The formation energy and mean nearest-neighbour distance given here for 13 crystals of space group P4/mmm are results of PET-OMat-S calculations carried out with UPET 0.3.1. Unlike the other values, the mean atomic mass is obtained from the formula alone.

| crystal | formation energy (eV/atom) | mean nearest-neighbour distance (Å) | mean atomic mass (u) |
|---|---|---|---|
| HgPbBi2 | 0.1037 | 3.38 | 206 |
| PtW | -0.1811 | 2.74 | 189 |
| CdRe6GeC2 | 0.5358 | 2.22 | 133 |
| ZrCrRu2 | -0.1280 | 2.68 | 86 |
| GaInSbN | 0.6563 | 2.58 | 80 |
| Ba2CeMoS6 | -1.3967 | 2.68 | 70 |
| Al3Cu2Pt | -0.4485 | 2.62 | 67 |
| Li2InSb | -0.3308 | 2.98 | 63 |
| Co2Cu | 0.7561 | 2.38 | 60 |
| Al4Ni3Pt | -0.7219 | 2.53 | 60 |
| Ti3Zn5 | -0.1915 | 2.75 | 59 |
| NbV3N4 | -0.9717 | 2.05 | 38 |
| Al7Si | 0.0428 | 2.81 | 27 |

No systematic connection between the mean atomic mass and the mean nearest-neighbour distance can be made out from the values listed. HgPbBi2 has the largest mean nearest-neighbour distance of the table, 3.38 Å, and NbV3N4 the smallest, 2.05 Å.